The table lists density and mean nearest-neighbour distance for 8 crystals of space group I4mm, calculated with PBEsol in the unnamed code.

```
crystal,density (g/cm³),mean nearest-neighbour distance (Å)
Ti3CrMoN5,6.491,2.056
Sr3ZrRuO7,5.684,2.135
Sr3ZrIrO7,6.578,2.137
CeCu2SiGe,7.503,2.516
WMo3Si4Ge4,8.606,2.615
BaCu4Pb3Te8,7.462,2.720
Sc2Hf2CuAg3,9.360,2.845
InSnBi,8.880,3.285
```

Crystals with a larger mean nearest-neighbour distance mostly have a higher density, with some exceptions. Compare Sr3ZrRuO7 and Ti3CrMoN5. Sr3ZrRuO7 has a larger mean nearest-neighbour distance (2.135 Å vs 2.056 Å), but its density is lower: 5.684 g/cm³ vs 6.491 g/cm³.